# Densities of states near the Fermi level for a set of crystals of two elements

So far, 10 crystals of two elements have been calculated with TPSS in VASP 6.6.1, and their densities of states near the Fermi level are listed in the table. All structures come from an earlier relaxation with r2SCAN. Mean atomic masses were taken from the formulas, not from the calculations.

| crystal | structure | DOS within 0.2 eV of the Fermi level (states/eV per atom) | mean atomic mass (u) |
|---|---|---|---|
| TiSi2 | Fddd | 0.36 | 35 |
| InNi2 | P6_3/mmc | 0.69 | 77 |
| Ge5Sn | I-4m2 | 0.04 | 80 |
| V3Ge | Pm-3n | 1.52 | 56 |
| MoB2 | R-3m | 0.31 | 39 |
| AgRe2 | Cmmm | 0.88 | 160 |
| CrN | P6_3/mmc | 0.69 | 33 |
| NbMo | Cmme | 0.65 | 94 |
| Ag2Te | Cmce | 0.10 | 114 |
| PtMo | P-3m1 | 1.06 | 146 |

For density of states near the Fermi level, the range runs from 0.04 states/eV per atom for Ge5Sn up to 1.52 states/eV per atom for V3Ge. No clear connection between density of states near the Fermi level and mean atomic mass appears in these results.